**Zirconium vacancies in crystals that contain oxygen: outward shift of the neighbours and maximum shift of a host atom**

Here we have 8 zirconium vacancies in crystals that contain oxygen, and for each one the table lists the outward shift of the neighbours and maximum shift of a host atom, which we calculated with SevenNet-l3i5+D3(BJ) in SevenNet.

| crystal | crystal structure | defect | mean outward shift of neighbours (Å) | max. shift of a host atom (Å) |
|---|---|---|---|---|
| ZrSiO4 | I4_1/a | Zr vacancy, cell of 23 atoms | 0.11 | 0.21 |
| Zr3GeO8 | I-42m | Zr vacancy (4-fold site), cell of 23 atoms | 0.06 | 0.25 |
| Mg2ZrO4 | Imma | Zr vacancy, cell of 27 atoms | 0.21 | 0.26 |
| Zr2N2O | P2_1/m | Zr vacancy (4-fold site), cell of 39 atoms | 0.10 | 0.30 |
| Zr2SiGeO8 | I-4 | Zr vacancy (site 1 of 2), cell of 23 atoms | 0.19 | 0.45 |
| Zr2HfTiO8 | I-4 | Zr vacancy (4-fold site), cell of 23 atoms | 0.22 | 0.52 |
| ZrO2 | CdI2 type | Zr vacancy, cell of 26 atoms | 0.41 | 0.99 |
| ZrHfO4 | I4_1/a | Zr vacancy, cell of 23 atoms | 0.50 | 1.36 |

So outward shift of the neighbours and maximum shift of a host atom tend to rise together, and a larger outward shift of the neighbours generally means a larger maximum shift of a host atom. If you compare the Zr vacancy in ZrSiO4 with the Zr vacancy in Zr3GeO8, it goes against the trend. The Zr vacancy in ZrSiO4 has the larger outward shift of the neighbours (0.11 Å against 0.06 Å), and still its maximum shift of a host atom (0.21 Å) is smaller than that of the Zr vacancy in Zr3GeO8 (0.25 Å). Among these crystals, the Zr vacancy in ZrHfO4 has the largest outward shift of the neighbours, 0.50 Å, while the Zr vacancy in Zr3GeO8 has the smallest, 0.06 Å.